The table lists band gap, density and mean nearest-neighbour distance for 10 crystals that contain fluorine. All values were calculated with PBEsol in CP2K 2026.2.

\begin{tabular}{lrrr}
\hline
crystal & band gap (eV) & density (g/cm³) & mean nearest-neighbour distance (Å) \\
\hline
MnInF3 (R3m) & 0.9 & 4.993 & 2.23 \\
NbPF (Cmmm) & 0.0 & 4.920 & 2.28 \\
LiAlF4 (P-43m) & 6.9 & 2.521 & 1.73 \\
SbSe2F (P4\_2/mmc) & 0.0 & 3.649 & 2.56 \\
KF (rock salt) & 6.2 & 2.557 & 2.66 \\
Hg2SnF6 (P-31m) & 0.7 & 6.816 & 2.34 \\
TaClF3 (cubic perovskite) & 0.0 & 6.982 & 2.18 \\
MgCdF4 (P4/mmm) & 3.7 & 4.982 & 2.22 \\
TiClF3 (cubic perovskite) & 0.0 & 3.751 & 2.14 \\
SrF2 (fluorite) & 6.7 & 4.266 & 2.51 \\
\hline
\end{tabular}

KF has the largest mean nearest-neighbour distance in the table, 2.66 Å. LiAlF4 has the smallest, 1.73 Å. In this table, density and mean nearest-neighbour distance show no clear relation. Similar density does not mean similar mean nearest-neighbour distance. For LiAlF4 and KF, the density is 2.521 g/cm³ and 2.557 g/cm³, the mean nearest-neighbour distance 1.73 Å and 2.66 Å.